Calculated band gaps across crystals of two elements

We compute the band gaps of 15 crystals of two elements with PBEsol+SOC, using the unnamed code, and collect the results in the table. Unlike the other columns, the mean atomic mass depends only on the formula.

| crystal | band gap (eV) | mean atomic mass (u) |
|---|---|---|
| Li2Te (antifluorite) | 2.07 | 47.16 |
| BaS3 (P-42_1m) | 1.33 | 58.38 |
| TlI (CsCl type) | 0.43 | 165.64 |
| InTe (rock salt) | 0.00 | 121.21 |
| In2Pt (antifluorite) | 0.00 | 141.57 |
| GaAs (zinc blende) | 0.33 | 72.32 |
| AlSb (zinc blende) | 0.91 | 74.37 |
| LaBr3 (P6_3/m) | 2.92 | 94.66 |
| GaAs (wurtzite) | 0.29 | 72.32 |
| YTe (rock salt) | 0.00 | 108.25 |
| MgSe (rock salt) | 1.63 | 51.64 |
| PtAs2 (pyrite) | 0.27 | 114.97 |
| K2Te (antifluorite) | 1.95 | 68.60 |
| SrF2 (fluorite) | 6.79 | 41.87 |
| CdS (zinc blende) | 0.99 | 72.23 |

A larger band gap tends to go with a lower mean atomic mass in this set. TlI and YTe run against this tendency: TlI has the larger band gap of the two (0.43 eV against 0.00 eV), yet its mean atomic mass, 165.64 u, is higher than that of YTe, 108.25 u.